# Density of states near the Fermi level, lattice parameter a and formation energy for a set of crystals of space group P4/mmm that contain phosphorus

This table holds calculated density of states near the Fermi level, lattice parameter a and formation energy for 8 crystals of space group P4/mmm that contain phosphorus. The calculations used AM05 and were run in SIESTA 5.4.2. Mean atomic mass comes from the chemical formula, not from the calculations.

```
crystal,DOS within 0.2 eV of the Fermi level (states/eV per atom),mean atomic mass (u),a (Å),formation energy (eV/atom)
TaP4,0.39,60.97,5.0669,-0.275
GaAu5P,0.32,155.08,4.2385,0.068
Mg3Ag2P2S,0.36,47.83,3.8937,-0.487
GaRh5P,0.78,87.89,3.8917,-0.415
Na2Mg3P2S,0.19,26.61,3.8755,-0.543
GaPd5P,0.13,90.40,3.8741,-0.603
Mg3Cu2P2S,0.41,36.75,3.7498,-0.551
GaNi5P,0.19,56.31,3.5775,-0.477
```

A higher formation energy tends to go with a larger lattice parameter a. This is a tendency, not a strict rule. The tendency does not hold for GaNi5P and Na2Mg3P2S. Here GaNi5P has the higher formation energy, -0.477 eV/atom against -0.543 eV/atom, but a smaller lattice parameter a, 3.5775 Å against 3.8755 Å. Not all of these crystals are known to be makeable. The calculations do not settle this, and some exist only on paper.